Listed here are 10 crystals of space group C2/m together with their minimum optical phonon frequency, Debye temperature and formation energy. All values were obtained from PET-OMAD-S calculations carried out in UPET 0.3.1.

| crystal | min. optical phonon at Γ (cm⁻¹) | elastic Debye temperature (K) | formation energy (eV/atom) |
|---|---|---|---|
| Ge3SnS4 | -70.2 | 306 | -0.3164 |
| HfMo5N6 | 119.1 | 657 | -0.7713 |
| Hf3TiNb2N6 | 86.8 | 549 | -1.6932 |
| NaTlSb2Te4 | 45.3 | 171 | -0.3168 |
| Sc2Ga2InN5 | 96.7 | 619 | -0.8260 |
| ZrMo5N6 | 142.3 | 695 | -0.7633 |
| YSc2N3 | 145.0 | 759 | -1.9788 |
| HfTiMo2C4 | 124.4 | 657 | -0.5191 |
| SiGeSn2 | 32.2 | 236 | 0.0991 |
| TiAl6Mo | 163.5 | 582 | -0.3522 |

Crystals with a higher formation energy generally have a lower Debye temperature. The tendency does not hold for HfTiMo2C4 and Hf3TiNb2N6: HfTiMo2C4 has the higher formation energy of the two, -0.5191 eV/atom against -1.6932 eV/atom, but its Debye temperature, 657 K, is higher than that of Hf3TiNb2N6, 549 K. A further exception is ZrMo5N6, whose formation energy of -0.7633 eV/atom is higher than the -0.8260 eV/atom of Sc2Ga2InN5, yet whose Debye temperature of 695 K is higher than that of Sc2Ga2InN5 (619 K). Of the crystals listed, SiGeSn2 has the highest formation energy, at 0.0991 eV/atom, and YSc2N3 has the lowest, at -1.9788 eV/atom. The 5 crystals that contain nitrogen have a mean formation energy of -1.2065 eV/atom, compared with -0.2811 eV/atom for the rest. By convention, imaginary phonon frequencies are listed in the table as negative numbers. A structure with such a frequency is not stable in this form.